We calculated the maximum shift of a host atom, outward shift of the neighbours and maximum gap near the Fermi level of 9 point defects in crystals that contain nitrogen with r2SCAN, using VASP 6.6.1, and collected the results in the table below.

| crystal | crystal structure | defect | max. shift of a host atom (Å) | mean outward shift of neighbours (Å) | max. gap near the Fermi level (eV) |
|---|---|---|---|---|---|
| Sc4InN5 | R-3m | N vacancy (site 2 of 3), cell of 29 atoms | 0.12 | 0.048 | 0.6 |
| ScAlN2 | P4/mmm | N vacancy (next to 4 Al and 2 Sc), cell of 31 atoms | 0.25 | 0.070 | 0.7 |
| ZrHfN2O | Cm | N vacancy (site 4 of 6), cell of 29 atoms | 0.09 | 0.053 | 1.1 |
| Al3Ga2InN6 | Cm | Al vacancy (site 3 of 3), cell of 35 atoms | 0.27 | 0.236 | 1.2 |
| NaNO2 | Imm2 | Na vacancy, cell of 31 atoms | 0.36 | 0.124 | 1.5 |
| Sc2AlInN4 | P2/m | Sc-on-In antisite, cell of 32 atoms | 0.05 | −0.041 | 1.6 |
| ScAlInN3 | P3m1 | N vacancy (next to 3 In and 3 Sc), cell of 23 atoms | 0.06 | −0.001 | 1.6 |
| Zn4Si3GeN8 | P1 | N vacancy (site 2 of 8), cell of 31 atoms | 0.17 | −0.057 | 1.7 |
| ScAl3N4 | Pm-3m | Al-on-Sc antisite, cell of 32 atoms | 0.08 | −0.083 | 3.0 |

The maximum shift of a host atom tended to rise with the outward shift of the neighbours. The comparison of the N vacancy in ZrHfN2O with the N vacancy in Zn4Si3GeN8 ran counter to this: an outward shift of the neighbours of 0.053 Å against −0.057 Å came with a maximum shift of a host atom of 0.09 Å against 0.17 Å, so the maximum shift of a host atom of the N vacancy in ZrHfN2O was smaller. A second deviation was observed for the Sc-on-In antisite in Sc2AlInN4, whose outward shift of the neighbours of −0.041 Å exceeded the −0.083 Å of the Al-on-Sc antisite in ScAl3N4, and whose maximum shift of a host atom of 0.05 Å was nonetheless smaller than that of the Al-on-Sc antisite in ScAl3N4 (0.08 Å). A mean outward shift of the neighbours of −0.001 Å was found for the 5 crystals that contain scandium, and one of 0.089 Å for the rest.